# Band gap and effective electron mass of crystals that contain sulfur

Listed here are the band gap and effective electron mass of 9 crystals that contain sulfur. All values were obtained from r2SCAN+rVV10 calculations run in the unnamed code.

```
crystal,structure,band gap (eV),electron mass (mₑ)
BeSO4,F-43m,6.6,0.7
MgS,wurtzite,4.1,0.3
CS2,Pa-3,3.4,2.0
ZnBe3Se3S,R3m,3.0,0.4
ZnS,wurtzite,2.8,0.2
Sn4SeS7,P3m1,1.6,0.5
Sn4Se3S5,Cm,1.2,0.5
Al4Si4Te3S,Pm,1.2,0.6
ZnCr2S4,spinel,0.9,0.3
```

The smallest effective electron mass is obtained for ZnS (0.2 mₑ) and the largest effective electron mass for CS2 (2.0 mₑ). In this set of crystals, effective electron mass and band gap do not appear to be related in any clear way. The mean effective electron mass is 0.3 mₑ for the 3 crystals that contain zinc and 0.8 mₑ for all others in the table.